**Computed change in volume per atom and distance to the site's neighbours for molybdenum-doped crystals**

For 18 molybdenum-doped crystals I computed the change in volume per atom and distance to the site's neighbours with r2SCAN. The calculations were carried out in VASP, and the table summarizes the results.

```
crystal    crystal structure                      defect  change in volume (%)  mean distance to neighbours (Å)
AgReO4                I4_1/a  Mo-doped, cell of 24 atoms                 -3.24                             1.79
Cu3SbSe4               I-42m  Mo-doped, cell of 32 atoms                 -1.42                             2.39
ZrTa4C5                 R-3m  Mo-doped, cell of 40 atoms                 -1.05                             2.28
NbSi2                 P6_422  Mo-doped, cell of 27 atoms                 -0.95                             2.68
Nb2AsP                    Cm  Mo-doped, cell of 24 atoms                 -0.87                             2.55
Zr3HfCN3                Pmmm  Mo-doped, cell of 32 atoms                 -0.73                             2.34
TaV2             cubic Laves  Mo-doped, cell of 24 atoms                 -0.67                             2.97
Nb3Au2                I4/mmm  Mo-doped, cell of 25 atoms                 -0.64                             3.01
Ti2GeC              P6_3/mmc  Mo-doped, cell of 32 atoms                 -0.41                             2.13
Ta3WN4                 P-6m2  Mo-doped, cell of 32 atoms                 -0.40                             2.22
TiTa2WSi4               Pmm2  Mo-doped, cell of 32 atoms                 -0.30                             2.77
Ti2O               CdI2 type  Mo-doped, cell of 27 atoms                  0.06                             2.24
WO3                  P-42_1m  Mo-doped, cell of 32 atoms                  0.12                             1.93
Au                       fcc  Mo-doped, cell of 27 atoms                  0.19                             2.90
ZrTiN2                  R-3m  Mo-doped, cell of 28 atoms                  0.29                             2.24
SrTiO3      cubic perovskite  Mo-doped, cell of 40 atoms                  0.74                             1.97
MgCr5Se8               F-43m  Mo-doped, cell of 28 atoms                  0.92                             2.49
TiCr2            cubic Laves  Mo-doped, cell of 24 atoms                  1.78                             2.48
```

The distance to the site's neighbours and the change in volume per atom show no consistent relation across these crystals. Of the crystals in the table, 4 contain oxygen. Their distance to the site's neighbours averages 1.98 Å, against 2.53 Å for all others.